## Density and volume per atom of crystals that contain silicon

Calculations with PET-OMAD-S, run in UPET, supply the density and volume per atom of the 6 crystals that contain silicon in the table. The calculations play no part in the mean atomic mass, which the formula already gives.

| crystal | structure | density (g/cm³) | volume per atom (Å³) | mean atomic mass (u) |
|---|---|---|---|---|
| Si3Sn | P3 | 3.65 | 23.09 | 51 |
| SiSe2 | I-42d | 4.06 | 25.37 | 62 |
| BaLaSi4 | P2/m | 4.80 | 22.41 | 65 |
| NbSiC2 | R3m | 4.95 | 12.16 | 36 |
| Co2Si | P6_3/mmc | 7.84 | 10.30 | 49 |
| Hf4TiTa5Si6 | P3 | 11.56 | 16.48 | 115 |

Crystals with a larger volume per atom tend to have a lower density. One exception involves SiSe2 and Si3Sn. Although SiSe2 has the larger volume per atom, with 25.37 Å³ against 23.09 Å³, its density of 4.06 g/cm³ is higher than that of Si3Sn, 3.65 g/cm³. The mean atomic mass explains why SiSe2 is denser than Si3Sn although its atoms take up more room: 62 u for SiSe2, against 51 u for Si3Sn. At the top of the range in volume per atom stands SiSe2 with 25.37 Å³. At the bottom stands Co2Si with 10.30 Å³.